### Calculated density and volume per atom of crystals of space group P-3m1 that contain sulfur

Listed below are 6 crystals of space group P-3m1 that contain sulfur together with their density and volume per atom, as calculated with PBEsol using VASP. The mean atomic mass in the table is not a calculated result but follows directly from the chemical formula.

```
crystal  mean atomic mass (u)  density (g/cm³)  volume per atom (Å³)
Mg2BeS3                  25.6              2.7                 15.55
CaCu2S2                  46.3              4.6                 16.59
MoS2                     53.4              5.1                 17.45
TiAg2S3                  60.0              5.7                 17.48
PtS2                     86.4              8.1                 17.73
WSeS                     98.3              8.4                 19.35
```

With 19.35 Å³, the volume per atom of WSeS is the largest in the table. That of Mg2BeS3, 15.55 Å³, is the smallest. Sorted by density, the crystals appear in exactly the same order as sorted by volume per atom.